Computed estimated Vickers hardness, transverse speed of sound and elastic constant C11 of selected crystals of two elements

The following table gives calculated estimated Vickers hardness, transverse speed of sound and elastic constant C11 for 7 crystals of two elements. The calculations used PET-OMat-S+D3(BJ) and were carried out with UPET 0.3.1. Mean atomic masses are included for reference. They follow from the formula of each crystal.

```
crystal             estimated Vickers hardness (GPa)  mean atomic mass (u)  transverse speed of sound (km/s)  C11 (GPa)
BP (zinc blende)                                23.5                  20.9                              7.15      330.0
BP (R-3m)                                       23.5                  20.9                              7.17      389.7
AlP (R-3m)                                       6.4                  29.0                              4.27      139.7
GaP (R-3m)                                       7.3                  50.3                              3.42      142.6
InN (zinc blende)                                8.2                  64.4                              2.84      167.3
InP (R-3m)                                       4.5                  72.9                              2.51       98.3
GaSb (zinc blende)                               4.6                  95.7                              2.36       76.8
```

Of the crystals listed, BP (R-3m) has the highest elastic constant C11 (389.7 GPa) and GaSb the lowest (76.8 GPa). As a tendency, the elastic constant C11 is higher for crystals whose estimated Vickers hardness is higher. One case that departs from this is GaSb, whose estimated Vickers hardness of 4.6 GPa exceeds the 4.5 GPa of InP, while its elastic constant C11 of 76.8 GPa is lower than the 98.3 GPa of InP. For BP (R-3m) 389.7 GPa, AlP 139.7 GPa, GaP 142.6 GPa, InP 98.3 GPa, where one element descends its group, the elastic constant C11 follows no single direction.